Point defects in crystals that contain titanium: maximum atomic spin moment and gap between filled and empty levels

Listed here are 13 point defects in crystals that contain titanium together with their maximum atomic spin moment and gap between filled and empty levels. The calculations used PBE as implemented in CP2K. Geometries come from a prior relaxation with PBEsol.

```
crystal	crystal structure	defect	max. spin moment of an atom (μB)	gap between filled and empty levels (eV)
HfTi3O8	Pm	P-doped, cell of 24 atoms	0.765	1.0
ZrHfTi2O8	Cmm2	3.12% P	0.794	0.7
Mg2TiGeO6	R3	Au-doped, cell of 40 atoms	0.470	0.6
Zr2HfTiO8	C222	16.7% V	1.039	0.5
ZrTi3O8	Pm	V-doped, cell of 24 atoms	0.970	0.4
TiSi3C4	Pmm2	Si vacancy (site 2 of 2), cell of 31 atoms	0.759	0.4
HfTiV2O8	Cm	V vacancy (5-fold site), cell of 35 atoms	0.789	0.4
Hf3TiO8	P-43m	Cu-doped, cell of 48 atoms	0.931	0.3
TiGeO4	Cmmm	Ge vacancy, cell of 23 atoms	1.053	0.3
Hf2TiVO8	Pm	O vacancy (site 6 of 8), cell of 23 atoms	1.069	0.2
SrTiO3	cubic perovskite	Fe-doped, cell of 40 atoms	3.244	0.0
Sr2ZrTiO6	I4/m	Sr vacancy, cell of 29 atoms	0.183	0.0
Ba2HfTiO6	Amm2	O vacancy (next to 1 Ti), cell of 29 atoms	0.000	0.0
```

No clear trend links gap between filled and empty levels to maximum atomic spin moment in this set.